# Computed values of transverse speed of sound and Young's modulus for crystals with the spinel structure

The table below lists the transverse speed of sound and Young's modulus of 10 crystals with the spinel structure, as I calculated them with PBEsol in VASP.

| crystal | transverse speed of sound (km/s) | Young's modulus (GPa) |
|---|---|---|
| Y2ZnS4 | 2.78 | 78 |
| Al2CuSe4 | 2.23 | 69 |
| Zr2SiN4 | 4.89 | 328 |
| Zn2SnO4 | 2.74 | 132 |
| Rb2MoO4 | 2.15 | 48 |
| Mg2SiSe4 | 2.64 | 77 |
| Lu2CdS4 | 2.03 | 66 |
| MgTi2O4 | 3.75 | 156 |
| Lu2HgS4 | 1.85 | 63 |
| SiSn2O4 | 2.14 | 74 |

The Young's modulus tends to grow with the transverse speed of sound, with some exceptions. I note Rb2MoO4 and Lu2CdS4 as one departure from the rule. The transverse speed of sound of Rb2MoO4 (2.15 km/s) is higher than that of Lu2CdS4 (2.03 km/s), and still its Young's modulus, 48 GPa, is lower than 66 GPa. In this table the highest transverse speed of sound belongs to Zr2SiN4, with 4.89 km/s, and the lowest transverse speed of sound to Lu2HgS4, with 1.85 km/s.